Using VASP with r2SCAN, we obtained the formation energy, density and minimum direct gap of 12 crystals that contain calcium, listed in the table below.

| crystal | structure | formation energy (eV/atom) | density (g/cm³) | minimum direct gap (eV) |
|---|---|---|---|---|
| BaCaZrTiO6 | F-43m | -3.484 | 5.177 | 2.9 |
| CaTiO3 | Imma | -3.477 | 4.009 | 2.7 |
| BaCaTi2O6 | Amm2 | -3.440 | 5.004 | 2.8 |
| Ca3WO6 | R-3 | -3.087 | 4.745 | 3.8 |
| CaMgO2 | Pmmn | -3.040 | 3.446 | 5.0 |
| CaNbVO6 | Cm | -2.990 | 3.973 | 2.9 |
| CaTiAl2O6 | P4/mmm | -2.937 | 4.151 | 1.0 |
| CaMgC2O6 | R-3 | -2.362 | 2.875 | 6.2 |
| CaO2 | I4/mmm | -2.121 | 3.308 | 3.7 |
| RbCa2AsSe | I-4m2 | -1.240 | 2.604 | 1.1 |
| CaAlSbS | R3m | -1.150 | 2.996 | 2.0 |
| CaC2 | C2/m | -0.217 | 2.185 | 3.1 |

The density spans from 2.185 g/cm³ for CaC2 to 5.177 g/cm³ for BaCaZrTiO6. In most pairs of crystals, the one with the higher density has the lower formation energy. Compare Ca3WO6 and CaTiO3: the density is 4.745 g/cm³ for Ca3WO6 and 4.009 g/cm³ for CaTiO3, while the formation energy is -3.087 eV/atom and -3.477 eV/atom. Against the tendency, the formation energy of Ca3WO6 is higher. Crystals that contain oxygen (9 in the table) reach a mean density of 4.076 g/cm³, compared with 2.595 g/cm³ for the rest.